For 10 point defects in crystals that contain phosphorus, the table gives the distance to the site's neighbours and change in volume per atom calculated with rev-vdW-DF2 in CP2K 2026.2.

| crystal | crystal structure | defect | mean distance to neighbours (Å) | change in volume (%) |
|---|---|---|---|---|
| Nb4AsP3 | C2 | 25% Hf | 2.6212 | 2.98 |
| Al2In4Sb3P3 | Cm | 16.7% Ge | 2.7553 | 0.05 |
| ZnSnP2 | I-42d | Y-doped, cell of 32 atoms | 2.6786 | 1.06 |
| Al2PN | R3m | Si-doped, cell of 28 atoms | 2.3864 | 4.42 |
| Ga2In3As3P2 | R3m | 16.7% Te | 2.8881 | 3.84 |
| AlB3P4 | P-4m2 | 6.25% Se | 2.1738 | 1.27 |
| In3P2N | P3m1 | Si-doped, cell of 24 atoms | 2.5944 | 4.11 |
| Nb2AsP | Imm2 | 20% Si | 2.6065 | 0.62 |
| TaNb2P3 | Fdd2 | 16.7% Zr | 2.5924 | 0.95 |
| Al2AsP | P-4m2 | S-doped, cell of 32 atoms | 2.4572 | -1.27 |

Of all entries, Si-doped Al2PN has the largest change in volume per atom, at 4.42 %, and S-doped Al2AsP the smallest, at -1.27 %. There is no clear link between distance to the site's neighbours and change in volume per atom among these crystals.